# The gap between filled and empty levels and maximum atomic spin moment of point defects in crystals that contain calcium

Calculated with PBEsol in SIESTA 5.4.2, the gap between filled and empty levels and maximum atomic spin moment of 6 point defects in crystals that contain calcium are set out below. Each structure had first been relaxed with PBE.

| crystal | crystal structure | defect | gap between filled and empty levels (eV) | max. spin moment of an atom (μB) |
|---|---|---|---|---|
| CaS | R-3m | As-doped, +1.2% biaxial strain in the (111) plane, cell of 32 atoms | 0.0 | 0.53 |
| CaLi3MnN3 | R-3 | Sb-doped, cell of 32 atoms | 0.0 | 2.20 |
| CaGa4O7 | C2/c | Ga vacancy (site 1 of 2), cell of 23 atoms | 0.2 | 0.78 |
| CaMn2Sb2 | P-3m1 | Bi-doped, cell of 30 atoms | 0.2 | 4.23 |
| CaMoO4 | I4_1/a | 6.25% N | 0.3 | 0.62 |
| CaMgC4 | Cm | C vacancy (site 4 of 4), cell of 23 atoms | 0.4 | 1.32 |

Within this set of crystals, the maximum atomic spin moment cannot be read off from the gap between filled and empty levels.